**Results for crystals that contain tantalum: density and volume per atom**

We calculated the density and volume per atom of 19 crystals that contain tantalum. The calculations used r2SCAN and were run in VASP. The calculations do not give the mean atomic mass. It is derived from the formula of each crystal.

| crystal | mean atomic mass (u) | density (g/cm³) | volume per atom (Å³) |
|---|---|---|---|
| ZrTaZnPt (P4mm) | 133.16 | 12.7 | 17.4 |
| Ta6AlSnC4 (P-6m2) | 106.62 | 13.0 | 13.7 |
| Ta3WC2 (P3m1) | 125.12 | 15.4 | 13.5 |
| Sr3Hf2TaO9 (P4/mmm) | 62.99 | 7.7 | 13.6 |
| TiTaVSi6 (P2) | 49.81 | 6.1 | 13.7 |
| TaNbB2O8 (I-4m2) | 35.29 | 6.5 | 9.0 |
| TaNbO5 (Cmmm) | 50.55 | 4.5 | 18.9 |
| BaSrTaSnO6 (P4/mmm) | 62.06 | 7.2 | 14.2 |
| TaV3O10 (P1) | 35.27 | 5.5 | 10.7 |
| ZrTi6TaSi8 (Pmm2) | 49.00 | 5.4 | 15.1 |
| LaYTa2O8 (C2) | 59.81 | 7.6 | 13.1 |
| YScTa2O8 (C2) | 51.98 | 7.4 | 11.7 |
| Ta2NbVC4 (Pmm2) | 69.22 | 10.7 | 10.7 |
| Ta3Al3C5 (P6_3/mmc) | 62.17 | 9.3 | 11.1 |
| Ta3VO10 (P1) | 53.84 | 7.7 | 11.6 |
| Sc2TaNbAg4 (Pmm2) | 99.41 | 9.0 | 18.3 |
| Ba2ZrTaO6 (P4/mmm) | 64.28 | 7.5 | 14.3 |
| Ta3C2N (R32) | 96.81 | 14.3 | 11.3 |
| Ta3WSi2 (C2) | 130.48 | 13.8 | 15.6 |

In general, a higher mean atomic mass goes with a higher density. ZrTaZnPt and Ta3C2N break the tendency. With 133.16 u, ZrTaZnPt has a higher mean atomic mass than Ta3C2N, which has 96.81 u. Yet the density of ZrTaZnPt, 12.7 g/cm³, is lower than that of Ta3C2N, 14.3 g/cm³.

ZrTaZnPt is less dense than Ta3C2N, although its atoms are heavier. They take up more room. The volume per atom is 17.4 Å³ for ZrTaZnPt and 11.3 Å³ for Ta3C2N. Likewise, TaNbO5 and TaNbB2O8 run against the tendency. For TaNbO5, the mean atomic mass is 50.55 u and the density is 4.5 g/cm³. For TaNbB2O8, the values are 35.29 u and 6.5 g/cm³. So TaNbO5 has the higher mean atomic mass but the lower density. The volume per atom of TaNbO5 is 18.9 Å³. For TaNbB2O8 it is 9.0 Å³. This larger volume makes TaNbO5 the less dense crystal, despite its heavier atoms. The mean density is 12.5 g/cm³ for the 5 crystals that contain carbon, and 7.8 g/cm³ for the others. Ta3WC2 has the highest density in the table, 15.4 g/cm³. TaNbO5 has the lowest, 4.5 g/cm³.

Whether every crystal in this list can be made is not shown by these calculations. Some are known only on paper.